Here we list 11 crystals of space group R-3m together with their maximum zone-centre phonon frequency without LO shift, formation energy, minimum optical phonon frequency and density. The values are results of PBEsol calculations that we run in VASP.

\begin{tabular}{lrrrr}
\hline
crystal & max. phonon at Γ, no LO shift (cm⁻¹) & formation energy (eV/atom) & min. optical phonon at Γ (cm⁻¹) & density (g/cm³) \\
\hline
GeSnS2 & 231 & -0.351 & -57.9 & 5.0 \\
Cd2TeSe & 136 & -0.346 & 37.7 & 7.3 \\
SrPbSe2 & 146 & -1.286 & 56.1 & 6.4 \\
InAuS2 & 420 & -0.380 & 63.9 & 6.6 \\
Ba2SbCl & 122 & -1.631 & 72.2 & 4.7 \\
Cs2CdS2O6 & 913 & -1.616 & 77.5 & 4.7 \\
AlCuS2 & 482 & -0.727 & 93.8 & 3.5 \\
AgHF2 & 1578 & -1.275 & 108.2 & 4.4 \\
LaZrN2 & 534 & -1.740 & 123.8 & 7.5 \\
ZrHfN2 & 525 & -1.984 & 144.9 & 10.7 \\
LiHF2 & 1774 & -2.379 & 158.9 & 2.3 \\
\hline
\end{tabular}

Crystals with a higher minimum optical phonon frequency mostly have a lower formation energy. Compare AgHF2 with Ba2SbCl: AgHF2 has the higher minimum optical phonon frequency, 108.2 cm⁻¹ against 72.2 cm⁻¹, while its formation energy of -1.275 eV/atom is higher than the -1.631 eV/atom of Ba2SbCl.

AlCuS2 and SrPbSe2 likewise go against it. With 93.8 cm⁻¹, AlCuS2 has a higher minimum optical phonon frequency than SrPbSe2 with 56.1 cm⁻¹, yet the formation energy of AlCuS2 (-0.727 eV/atom) is higher than that of SrPbSe2 (-1.286 eV/atom). The 4 crystals that contain sulfur have a mean formation energy of -0.768 eV/atom, the others one of -1.520 eV/atom. The formation energy ranges from -2.379 eV/atom for LiHF2 to -0.346 eV/atom for Cd2TeSe.

Negative frequencies in the table mark imaginary modes. When one appears, the structure is not stable as given.